Calculations with PBEsol in VASP supplied the density of states near the Fermi level and maximum atomic spin moment shown here for 10 point defects in crystals that contain chromium.

| crystal | crystal structure | defect | DOS within 0.4 eV of the Fermi level (states/eV per atom) | max. spin moment of an atom (μB) |
|---|---|---|---|---|
| VCr2O4 | spinel | O vacancy, cell of 27 atoms | 0.6 | 2.990 |
| CrCuSe2 | R3m | 14.3% Co | 0.4 | 2.961 |
| Nb3CrS6 | P6_322 | Cr vacancy, cell of 39 atoms | 0.3 | 2.642 |
| NbCrO4 | I-4m2 | 12.5% N | 0.4 | 2.414 |
| Sr2HfCrO6 | Fm-3m | Rh-doped, cell of 40 atoms | 0.3 | 1.757 |
| CrW2MoN4 | Cm | W vacancy (site 2 of 2), cell of 23 atoms | 0.4 | 1.383 |
| CrAlMoC | P6_3mc | Al-on-Mo antisite, cell of 32 atoms | 0.7 | 0.597 |
| CrCoSi2 | P2_1 | 6.25% Sn | 0.8 | 0.500 |
| Cr3Pt | Pm-3n | Pt vacancy, cell of 31 atoms | 1.3 | 0.216 |
| ThCr2Si2 | I4/mmm | Th interstitial, cell of 26 atoms | 0.9 | 0.001 |

Crystals with a higher density of states near the Fermi level mostly have a smaller maximum atomic spin moment, though there are exceptions. For the O vacancy in VCr2O4 (density of states near the Fermi level 0.6 states/eV per atom, maximum atomic spin moment 2.990 μB) and Rh-doped Sr2HfCrO6 (density of states near the Fermi level 0.3 states/eV per atom, maximum atomic spin moment 1.757 μB), the tendency fails: the higher density of states near the Fermi level belongs to the O vacancy in VCr2O4, yet its maximum atomic spin moment is larger.